# Crystals of two elements compared by band gaps

For 9 crystals of two elements, the band gaps below were calculated with r2SCAN+D3(BJ) in GPAW 26.7.0. Crystal structures come from a prior relaxation with HSE06. Mean atomic masses are taken from the formula and were not calculated.

| crystal | band gap (eV) | mean atomic mass (u) |
|---|---|---|
| InP (wurtzite) | 1.1 | 72.90 |
| CdS (P4_2/mnm) | 1.7 | 72.23 |
| ZnS (P4_2/mnm) | 2.8 | 48.72 |
| MgS (P4_2/mnm) | 4.1 | 28.18 |
| BeS (P4_2/mnm) | 3.7 | 20.54 |
| SiO2 (fluorite) | 2.7 | 20.03 |
| SiO2 (C2/m) | 7.1 | 20.03 |
| SiO2 (rutile) | 6.8 | 20.03 |
| SiO2 (I4_1/amd) | 7.4 | 20.03 |

Band gap and mean atomic mass mostly move in opposite directions here. Compare MgS and SiO2 (fluorite): the band gap is 4.1 eV against 2.7 eV, the mean atomic mass 28.18 u against 20.03 u, so MgS combines a larger band gap with a mean atomic mass that is higher. The 4 crystals that contain oxygen have a mean band gap of 6.0 eV, the others one of 2.7 eV.